Calculated band gap, effective electron mass and effective hole mass of crystals that contain oxygen

For this exercise we took 11 crystals that contain oxygen and calculated their band gap, effective electron mass and effective hole mass with LDA, using GPAW 26.7.0. The results are in the table. As a first step, done beforehand, the crystal structures had been relaxed with PBEsol. We did not calculate the mean atomic mass. It came straight from the formula of each crystal. It is common for LDA to give band gaps smaller than those found by measurement.

| crystal | band gap (eV) | electron mass (mₑ) | mean atomic mass (u) | hole mass (mₑ) |
|---|---|---|---|---|
| Rb2ZnCdH4I6O2 (P1) | 2.549 | 0.29 | 72 | 0.83 |
| ZrTiSn2O6 (P4mm) | 1.470 | 0.33 | 47 | 0.48 |
| LiGaO2 (I4_1/amd) | 3.273 | 0.35 | 27 | 1.35 |
| Li2Ga2TeO3 (C2) | 1.781 | 0.36 | 41 | 1.39 |
| BaCaCu4O4 (I-4m2) | 1.556 | 0.37 | 50 | 3.27 |
| MgAl2O4 (spinel) | 5.240 | 0.38 | 20 | 2.63 |
| GeSb2O6 (P-31m) | 1.457 | 0.48 | 46 | 0.64 |
| ScInSi2O7 (C2) | 3.450 | 0.53 | 30 | 2.36 |
| Si2GeSnO8 (C2) | 3.283 | 0.60 | 31 | 3.33 |
| Ba3HfTi2O9 (P-3m1) | 2.100 | 0.60 | 55 | 1.13 |
| LiClO4 (P4_2/nmc) | 5.416 | 0.69 | 18 | 2.52 |

As a rule, a larger band gap went along with a lower mean atomic mass in this table. The rule was a tendency, and it had exceptions. The trend did not hold for every pair. Rb2ZnCdH4I6O2 had the larger band gap (2.549 eV against 1.457 eV), yet its mean atomic mass (72 u) was higher than that of GeSb2O6 (46 u). Looking down the band gap column, we found the largest value for LiClO4 (5.416 eV) and the smallest for GeSb2O6 (1.457 eV).